Work function, density of states near the Fermi level and surface energy for a set of films that contain copper

Listed: work function, density of states near the Fermi level and surface energy of 14 films that contain copper, computed with PBEsol in VASP.

```
crystal         crystal structure    film  work function (eV)  DOS within 0.2 eV of the Fermi level (states/eV per atom)  surface energy (J/m²)
Cu5Ir(100)                   C2/m  12.5 Å               5.116                                                       0.55                    1.7
NaCu4S4(11-20)              P-3m1   7.5 Å               4.847                                                       0.34                    0.5
Al4Cu5Ir(010)                C2/m   6.0 Å               4.720                                                       0.44                    1.6
Ti2AlCu(001)               P2_1/m   7.5 Å               4.247                                                       1.65                    2.6
LiCdCu2(10-10)           P6_3/mmc   7.3 Å               4.309                                                       0.38                    1.3
LiCu2F5(001)                 Cmcm  14.6 Å               7.406                                                       0.32                    0.3
TiCu2Au(110)               P4/mmm   8.9 Å               4.543                                                       0.89                    1.5
CuSn4(110)                   Ccce  11.1 Å               4.207                                                       0.46                    0.6
MnCuAs(100)                P4/nmm   5.3 Å               4.526                                                       0.66                    1.2
Ni3Cu4(100)                  C2/m   4.1 Å               4.760                                                       1.25                    2.1
FeNiCu(11-20)                P3m1   6.2 Å               4.440                                                       0.87                    2.4
NiCu2Pt(110)                 Pmm2   6.3 Å               5.315                                                       1.34                    1.8
MgCuS2(100)                  C2/m   6.7 Å               5.300                                                       0.52                    0.5
PrAl3Cu(100)                 I4mm   4.2 Å               4.051                                                       1.96                    1.4
```

Where the density of states near the Fermi level is higher, the surface energy is usually higher as well. The trend is not followed by PrAl3Cu(100) and FeNiCu(11-20). The density of states near the Fermi level of PrAl3Cu(100) is higher (1.96 states/eV per atom, against 0.87 states/eV per atom for FeNiCu(11-20)), while the surface energy of PrAl3Cu(100), at 1.4 J/m², is lower than the 2.4 J/m² of FeNiCu(11-20).